### Computed band gap on the k-point mesh and maximum atomic spin moment across crystals that contain oxygen

Below you'll find band gap on the k-point mesh and maximum atomic spin moment of 9 crystals that contain oxygen, as calculated with r2SCAN in VASP. For the structures themselves, a prior relaxation with PBE+U was used. Zero stands for any gap under 0.1 eV. Mean atomic mass in the table comes from the formula, not from the calculations.

\begin{tabular}{lrrrr}
\hline
crystal & structure & gap on the k-point mesh (eV) & max. spin moment of an atom (μB) & mean atomic mass (u) \\
\hline
FeCo2MoO6 & R3 & 0.00 & 4.00 & 37 \\
AlInNi2O5 & P6\_3/mmc & 0.00 & 1.63 & 38 \\
NaFe2AgO3 & P2\_12\_12\_1 & 0.00 & 3.61 & 42 \\
Ca2CrCu2O5 & Cmmm & 0.18 & 3.36 & 34 \\
NaVGe3O8 & P-1 & 1.12 & 1.81 & 32 \\
Sr4Y2Ni2O9 & Fmmm & 1.17 & 1.42 & 46 \\
Li2MnAs2O7 & C2/c & 1.69 & 4.53 & 28 \\
KCr3Si2O9 & Cmcm & 1.83 & 2.83 & 26 \\
Ca4V2O9 & P6\_3/m & 2.58 & 0.00 & 27 \\
\hline
\end{tabular}

There is a tendency for band gap on the k-point mesh and mean atomic mass to move in opposite directions: where the band gap on the k-point mesh is larger, the mean atomic mass is usually lower. Compare Sr4Y2Ni2O9 with FeCo2MoO6: Sr4Y2Ni2O9 has the larger band gap on the k-point mesh, 1.17 eV against 0.00 eV, while its mean atomic mass of 46 u is higher than the 37 u of FeCo2MoO6.